Here we have 17 crystals that contain arsenic, and for each one the table lists the shear modulus and longitudinal speed of sound, which we calculated with PET-OMat-S in UPET.

```
crystal,shear modulus (GPa),longitudinal speed of sound (km/s)
Ce2GaSb4As (I4mm),21,3.43
NiRhBiAs (P3m1),22,3.76
In2CdSnAs4 (I-42m),23,3.79
Ba3Cu2As4 (C2/m),24,3.55
ScAlAsP (Pmn2_1),24,5.44
SrCaAsCl (Pmmm),24,4.47
AlTlAsP (Pmn2_1),26,4.10
CaLiAs (P-6m2),26,4.98
In2AsP (Pmn2_1),28,4.26
Al2In4As3P3 (Cm),32,4.76
Al3SbAs2 (I-4m2),34,5.27
Al2InAsP2 (Imm2),38,5.76
ZrAs (rock salt),44,5.18
Fe3NiSb7As (Pm),49,4.40
Al3GaB2As6 (Cm),49,5.81
NbAs2 (C2/m),70,5.31
Nb3AsP2 (Fdd2),98,6.68
```

For longitudinal speed of sound, the two ends are Nb3AsP2 at 6.68 km/s and Ce2GaSb4As at 3.43 km/s. If you sort by longitudinal speed of sound, you'll see that the shear modulus mostly goes up along with it, so a higher longitudinal speed of sound tends to come with a higher shear modulus. Against the trend, ScAlAsP has a higher longitudinal speed of sound than Fe3NiSb7As, 5.44 km/s against 4.40 km/s, and a shear modulus that is lower, 24 GPa against 49 GPa. Compare Al3SbAs2 and NbAs2. Their longitudinal speed of sound is nearly the same, 5.27 km/s and 5.31 km/s, but their shear modulus differs clearly, 34 GPa against 70 GPa.